**Computed density, band gap and lattice parameter a for crystals of space group Fm-3m that contain chlorine**

The table lists the calculated density, band gap and lattice parameter a of 12 crystals of space group Fm-3m that contain chlorine. All values were obtained with PBEsol in GPAW 26.7.0.

```
crystal,density (g/cm³),band gap (eV),a (Å)
Cs3BiCl6,3.37,3.821,11.74
Rb2TlSbCl6,3.44,1.081,11.11
Cs2GaTlCl6,4.10,2.099,10.68
Li8ICl7,2.53,4.902,10.41
Li6MgCl8,2.18,6.003,10.20
Cs2GeCl6,3.49,2.108,10.16
Cs2TiCl6,3.34,2.237,10.16
Cs2GaAuCl6,4.73,0.000,10.15
Rb2GaAuCl6,4.23,0.000,10.07
K2GaAuCl6,3.68,0.000,10.02
Rb2TiCl6,2.98,2.106,9.87
K2TaCl6,3.39,0.000,9.75
```

Cs2GaTlCl6 and Rb2TiCl6 have nearly the same band gap (2.099 eV and 2.106 eV), but their densities differ clearly (4.10 g/cm³ and 2.98 g/cm³). In general, a larger band gap is accompanied by a lower density. One deviation from the trend is found when Cs2GaTlCl6 is compared with K2TaCl6: with a larger band gap (2.099 eV against 0.000 eV), Cs2GaTlCl6 nevertheless has a density that is higher (4.10 g/cm³ against 3.39 g/cm³).